## Calculated volume per atom and maximum atomic spin moment of crystals that contain europium

The table lists the volume per atom and maximum atomic spin moment of 12 crystals that contain europium, calculated with PBEsol in VASP. Not all of these crystals need be makeable, and calculations of this kind cannot tell. Some exist only on paper.

| crystal | structure | volume per atom (Å³) | max. spin moment of an atom (μB) |
|---|---|---|---|
| EuGeSb2 | P3m1 | 32.4 | 6.691 |
| Eu4Te2SeS | P4/mmm | 28.9 | 6.598 |
| EuPbS2 | R-3m | 25.1 | 6.570 |
| Eu4Cl5F3 | P-43m | 22.8 | 6.678 |
| EuInCdPd | F-43m | 21.6 | 6.482 |
| KEuNi2As2 | P-3m1 | 21.2 | 6.371 |
| EuPdGe3 | I4mm | 19.5 | 6.512 |
| Li2EuAg3 | Cmmm | 19.5 | 6.590 |
| EuVO4 | I4_1/amd | 13.8 | 5.986 |
| EuVSO2 | P4/mmm | 13.8 | 6.463 |
| LaEuP2O8 | I-4m2 | 13.1 | 6.025 |
| CaEuTi2O6 | P4/mmm | 11.5 | 6.464 |

The volume per atom mostly rises with the maximum atomic spin moment: a larger maximum atomic spin moment tends to mean a larger volume per atom. Exceptions exist. For Li2EuAg3, the maximum atomic spin moment is 6.590 μB and the volume per atom 19.5 Å³, for EuInCdPd they are 6.482 μB and 21.6 Å³, so the maximum atomic spin moment of Li2EuAg3 is larger while its volume per atom is smaller. CaEuTi2O6 is a further exception: its maximum atomic spin moment is larger than that of EuVO4 (6.464 μB against 5.986 μB), yet its volume per atom is smaller (11.5 Å³ against 13.8 Å³). Similar maximum atomic spin moment does not mean similar volume per atom: EuGeSb2 and Eu4Cl5F3 have 6.691 μB and 6.678 μB, but 32.4 Å³ and 22.8 Å³. The volume per atom is largest for EuGeSb2 and smallest for CaEuTi2O6, at 32.4 Å³ and 11.5 Å³.